### Crystals that contain molybdenum: mean nearest-neighbour distance, maximum zone-centre phonon frequency without LO shift and shear modulus

This table gives the mean nearest-neighbour distance, maximum zone-centre phonon frequency without LO shift and shear modulus of 13 crystals that contain molybdenum. The values come from PET-OMat-S calculations run in UPET 0.3.1.

| crystal | structure | mean nearest-neighbour distance (Å) | max. phonon at Γ, no LO shift (cm⁻¹) | shear modulus (GPa) |
|---|---|---|---|---|
| WMo | CsCl type | 2.748 | 176 | 134 |
| MoSi2 | I4/mmm | 2.602 | 423 | 164 |
| Ti2NbMoC4 | R3m | 2.186 | 681 | 169 |
| Ti3Mo2N5 | R-3m | 2.123 | 551 | 112 |
| GaMo4Se4S4 | Cm | 2.386 | 436 | 46 |
| NiPt4Mo2Si5 | Pm | 2.440 | 404 | 71 |
| Zr2TiMoB8 | Pmmm | 2.016 | 790 | 210 |
| RuMoN2 | P-3m1 | 2.155 | 483 | 115 |
| Li2ZrMoO6 | R3 | 1.952 | 819 | 61 |
| NbV4MoC6 | P-6m2 | 2.131 | 722 | 154 |
| K2HfMoO6 | P4/mmm | 2.142 | 729 | 99 |
| W3MoO12 | Cmmm | 1.920 | 975 | 126 |
| Co6WMo | P4/mmm | 2.533 | 252 | 124 |

These data show no clear dependence of the maximum zone-centre phonon frequency without LO shift on the shear modulus. W3MoO12 and Co6WMo agree closely in shear modulus, with 126 GPa and 124 GPa. They differ clearly in maximum zone-centre phonon frequency without LO shift, with 975 cm⁻¹ and 252 cm⁻¹. Split the table by whether the crystals contain titanium. The 3 that do have a mean shear modulus of 164 GPa. The others average 109 GPa. Zr2TiMoB8 has the highest shear modulus, with 210 GPa. GaMo4Se4S4 has the lowest, with 46 GPa.